For 13 crystals that contain oxygen, the table lists the minimum optical phonon frequency, elastic constant C11 and density as computed with PET-OMat-S+D3(BJ). I ran all calculations in UPET.

```
crystal      structure  min. optical phonon at Γ (cm⁻¹)  C11 (GPa)  density (g/cm³)
Sr2VGaO6         Fm-3m                           -59.54     280.48            5.596
BaTa2Nb2O11       R-3m                           -48.60     153.98            5.236
WMoO4            P-6m2                            22.25     543.83            8.230
TaVMo2O11          R3m                            28.40     151.76            4.407
TaVO4             R-3m                            79.12     431.82            8.236
Na2SbNO6           R32                            80.12      52.19            3.179
V2WMoO10           P-4                            96.98     105.80            4.715
LaScO3           P-6m2                           100.04     150.96            4.149
La2O3            P-3m1                           100.75     207.38            6.680
ZrO2          P4_2/nmc                           110.12     364.68            6.032
LaClO           P4/nmm                           112.05     129.46            5.479
Li2ZrSO6            R3                           164.52     277.11            4.208
Li7VO6              R3                           188.85     178.82            2.747
```

The elastic constant C11 ranges from 52.19 GPa for Na2SbNO6 to 543.83 GPa for WMoO4. As a rule, though not without exceptions, the crystals with a higher density are also those whose elastic constant C11 is higher. An exception is found for V2WMoO10 and Li7VO6: the density of V2WMoO10 is higher (4.715 g/cm³ against 2.747 g/cm³), yet its elastic constant C11 is lower (105.80 GPa against 178.82 GPa).

In the phonon frequencies I list in this table, a negative value stands for an imaginary frequency, which indicates that the structure is not stable in this form.